This table gives the band gap, volume per atom and density of 10 crystals that contain zinc, as obtained from MS-PBEl calculations carried out in VASP 6.6.1. Unlike the other columns, the mean atomic mass does not come from the calculations but simply from the formula.

| crystal | structure | band gap (eV) | volume per atom (Å³) | density (g/cm³) | mean atomic mass (u) |
|---|---|---|---|---|---|
| Zn2Ni6C | Fm-3m | 0.0 | 10.540 | 8.664 | 55.0 |
| ZnSe | rock salt | 0.0 | 19.065 | 6.287 | 72.2 |
| ZnCd3Te4 | P-43m | 1.0 | 33.758 | 5.614 | 114.1 |
| ZnCd3Se4 | P-43m | 1.0 | 27.859 | 5.353 | 89.8 |
| MgZn4Te5 | I-4m2 | 1.6 | 30.032 | 5.108 | 92.4 |
| ScZnGaO4 | R3m | 2.6 | 11.608 | 4.987 | 34.9 |
| MgZn4O5 | I-4m2 | 1.2 | 12.215 | 4.973 | 36.6 |
| ZnCd3S4 | P-43m | 1.6 | 24.462 | 4.505 | 66.4 |
| ZnS | wurtzite | 2.6 | 20.004 | 4.044 | 48.7 |
| ZnS | zinc blende | 2.5 | 20.176 | 4.010 | 48.7 |

Averaged over the 3 crystals that contain sulfur, the band gap is 2.2 eV. For the others, the mean is 1.1 eV. In most cases, a larger band gap goes together with a lower density. A comparison of ScZnGaO4 with ZnCd3S4 runs against this tendency: ScZnGaO4 has a larger band gap (2.6 eV against 1.6 eV), and yet its density, 4.987 g/cm³, is higher than the 4.505 g/cm³ of ZnCd3S4.